### Table of band gap, maximum zone-centre phonon frequency without LO shift, minimum optical phonon frequency and volume per atom: crystals that contain arsenic

Here we compare 11 crystals that contain arsenic by their band gap, maximum zone-centre phonon frequency without LO shift, minimum optical phonon frequency and volume per atom. The values are not measured but calculated, with r2SCAN in VASP 6.6.1.

| crystal | structure | band gap (eV) | max. phonon at Γ, no LO shift (cm⁻¹) | min. optical phonon at Γ (cm⁻¹) | volume per atom (Å³) |
|---|---|---|---|---|---|
| AlSbAs2 | P-4m2 | 0.000 | 317.07 | 52.3 | 27.704 |
| In3AsP2 | I-4m2 | 0.687 | 321.38 | 57.5 | 26.623 |
| Sr2AuAs | Heusler | 0.746 | 126.61 | 64.8 | 27.606 |
| Sr3As2 | Immm | 0.380 | 158.04 | 69.8 | 40.450 |
| Al3As2P | P3m1 | 1.729 | 435.20 | 73.3 | 22.048 |
| SrAs2C | R-3m | 1.017 | 1151.65 | 78.0 | 34.060 |
| Al2InAsP2 | Imm2 | 1.533 | 434.61 | 86.6 | 22.814 |
| CaBe2As2 | P-3m1 | 0.972 | 477.71 | 94.0 | 17.718 |
| BaMg2AsP | P3m1 | 1.420 | 303.81 | 94.2 | 25.994 |
| Ga4AsP3 | P-43m | 1.568 | 358.66 | 101.6 | 20.829 |
| Al3As2P | Imm2 | 1.780 | 423.04 | 104.0 | 22.030 |

On the whole, the band gap is larger where the minimum optical phonon frequency is higher, though the tendency is not without exceptions. Compare CaBe2As2 with Al3As2P (P3m1). The minimum optical phonon frequency of CaBe2As2 is 94.0 cm⁻¹, that of Al3As2P (P3m1) 73.3 cm⁻¹, and yet the band gap of CaBe2As2 (0.972 eV) is smaller than that of Al3As2P (P3m1) (1.729 eV). Of all the crystals listed, Al3As2P (Imm2) has the largest band gap (1.780 eV) and AlSbAs2 the smallest (0.000 eV). Averaged over the 6 crystals that contain phosphorus, the band gap is 1.453 eV. Over the remaining crystals it is 0.623 eV.